# Calculated substitution energy and density of states near the Fermi level for point defects in crystals that contain cobalt

Let's look at 13 point defects in crystals that contain cobalt. We use Quantum ESPRESSO 7.5 with PBE to calculate their substitution energy and density of states near the Fermi level, and the table sums them up.

| crystal | crystal structure | defect | substitution energy (eV) | DOS within 0.4 eV of the Fermi level (states/eV per atom) |
|---|---|---|---|---|
| TiNbCo4 | F-43m | Ta-doped, cell of 24 atoms | −0.184 | 1.496 |
| TaCo2 | cubic Laves | Pt-doped, cell of 24 atoms | −0.244 | 1.413 |
| FeCo | R-3m | Rh-doped, cell of 32 atoms | −0.124 | 1.136 |
| CoMoGe | P-62m | Si-doped, cell of 27 atoms | −0.917 | 0.980 |
| V3Co | Pm-3n | Mn-doped, cell of 32 atoms | 0.069 | 0.976 |
| TaCo6Mo | P4/mmm | Re-doped, cell of 32 atoms | 0.150 | 0.894 |
| Fe7Co | Im-3m | Au-doped, cell of 32 atoms | 0.887 | 0.744 |
| SrCo2As2 | I4/mmm | Pt-doped, cell of 25 atoms | −0.150 | 0.719 |
| La2FeCoSi2 | P-4m2 | Ge-doped, cell of 24 atoms | 0.296 | 0.667 |
| Al2Co | P2/m | Hg-doped, cell of 24 atoms | 1.221 | 0.534 |
| TiCoNiSi3 | R3m | Sc-doped, −1% biaxial strain in the (0001) plane, cell of 24 atoms | 0.574 | 0.444 |
| Li2FeCoP2 | P-4m2 | Cu-doped, cell of 24 atoms | 1.104 | 0.314 |
| CoNiSi4 | R-3m | Ge-doped, cell of 24 atoms | 0.716 | 0.216 |

The table shows a clear tendency. Crystals whose density of states near the Fermi level is higher mostly have a substitution energy that is lower. Not every pair follows it. Hg-doped Al2Co has a density of states near the Fermi level of 0.534 states/eV per atom and Ge-doped CoNiSi4 one of 0.216 states/eV per atom, but the substitution energy of Hg-doped Al2Co is 1.221 eV, which is higher than the 0.716 eV of Ge-doped CoNiSi4. Compare Si-doped CoMoGe and Mn-doped V3Co. Their density of states near the Fermi level is nearly equal (0.980 states/eV per atom and 0.976 states/eV per atom), while their substitution energy is clearly apart (−0.917 eV and 0.069 eV). These are neutral defects, and the energies assume atoms are exchanged with the pure elements.